# Calculated maximum zone-centre phonon frequency without LO shift, phonon-limited hole mobility at 300 K and minimum optical phonon frequency for crystals of three elements

Below you'll find maximum zone-centre phonon frequency without LO shift, phonon-limited hole mobility at 300 K and minimum optical phonon frequency for 12 crystals of three elements. These are calculated values. I used Quantum ESPRESSO with PBEsol. The mobility also draws on other calculations: HSE06 bands from VASP, and GGA electron–phonon couplings from Quantum ESPRESSO.

| crystal | structure | max. phonon at Γ, no LO shift (cm⁻¹) | hole mobility at 300 K (cm²/(V s)) | min. optical phonon at Γ (cm⁻¹) |
|---|---|---|---|---|
| Zn2TeS | P3m1 | 299 | 153.2 | 47.23 |
| GaAlP2 | R3m | 439 | 146.5 | 89.62 |
| AlBAs2 | P-4m2 | 606 | 837.4 | 115.83 |
| ScGaN2 | R3m | 640 | 32.2 | 123.07 |
| Sc2InN3 | I-4m2 | 624 | 62.0 | 124.87 |
| Al2GaN3 | P3m1 | 774 | 31.6 | 145.23 |
| GaInN2 | P-4m2 | 614 | 121.4 | 145.62 |
| Li2ZrN2 | P-3m1 | 628 | 78.3 | 212.80 |
| InBN2 | P-4m2 | 881 | 85.5 | 243.73 |
| B3P2N | Imm2 | 972 | 921.5 | 286.55 |
| AlB2N3 | I-4m2 | 1105 | 80.5 | 329.99 |
| AlB3N4 | P-43m | 1020 | 142.5 | 454.64 |

Of all these crystals, B3P2N has the highest phonon-limited hole mobility at 300 K and Al2GaN3 the lowest. The values are 921.5 cm²/(V s) and 31.6 cm²/(V s). Sorting by phonon-limited hole mobility at 300 K doesn't put the maximum zone-centre phonon frequencies without LO shift in any clear order. The 5 crystals that contain boron have a mean phonon-limited hole mobility at 300 K of 413.5 cm²/(V s). The others average 89.3 cm²/(V s).